We calculated the c-axis thermal expansion coefficient at 300 K and c-axis phonon-limited hole mobility at 300 K of 9 crystals of space group R-3m with PBEsol in Quantum ESPRESSO 7.5. The table collects the results. The mobility also draws on other calculations: HSE06 bands from VASP, and GGA electron–phonon couplings from Quantum ESPRESSO.

| crystal | c-axis thermal expansion coefficient at 300 K (×10⁻⁶/K) | c-axis phonon-limited hole mobility at 300 K (cm²/(V s)) |
|---|---|---|
| YTlS2 | 25.5 | 144 |
| InAlN2 | 8.8 | 118 |
| CdGeN2 | 11.6 | 101 |
| GaAlN2 | 8.8 | 47 |
| MgGeN2 | 9.2 | 19 |
| InAgO2 | 3.5 | 14 |
| Al4C3 | 6.8 | 11 |
| NaYSe2 | 28.1 | 10 |
| NaSbN2 | 18.3 | 1 |

The data show no clear connection between the c-axis phonon-limited hole mobility at 300 K and the c-axis thermal expansion coefficient at 300 K.